In the table, 9 oxygen interstitials are listed together with their gap between filled and empty levels and maximum shift of a host atom, obtained from PBE calculations performed in VASP.

\begin{tabular}{lrrrr}
\hline
crystal & crystal structure & defect & gap between filled and empty levels (eV) & max. shift of a host atom (Å) \\
\hline
Ca3PbF8 & Pm-3m & O interstitial, cell of 25 atoms & 2.3 & 0.6 \\
HfGeO4 & Cmmm & O interstitial, cell of 25 atoms & 2.2 & 0.7 \\
YbMg2Bi2 & P-3m1 & O interstitial, −1.2\% biaxial strain in the (0001) plane, cell of 31 atoms & 0.0 & 0.8 \\
TaFeO4 & P2\_1/c & O interstitial, cell of 37 atoms & 0.6 & 0.7 \\
Al3NO3 & R-3m & O interstitial, cell of 29 atoms & 2.4 & 0.6 \\
Bi2SeO2 & I4/mmm & O interstitial, cell of 26 atoms & 0.4 & 0.6 \\
MgCdW2O8 & P2 & O interstitial, cell of 25 atoms & 2.4 & 0.5 \\
Al2GaIn3N6 & Cm & O interstitial, cell of 37 atoms & 0.8 & 0.7 \\
CdO & rock salt & O interstitial, cell of 33 atoms & 0.0 & 0.7 \\
\hline
\end{tabular}

In general, the maximum shift of a host atom is smaller where the gap between filled and empty levels is larger. This does not hold for the O interstitial in HfGeO4 compared with the O interstitial in Bi2SeO2. With a larger gap between filled and empty levels, 2.2 eV versus 0.4 eV, the O interstitial in HfGeO4 nonetheless has a larger maximum shift of a host atom, 0.7 Å versus 0.6 Å.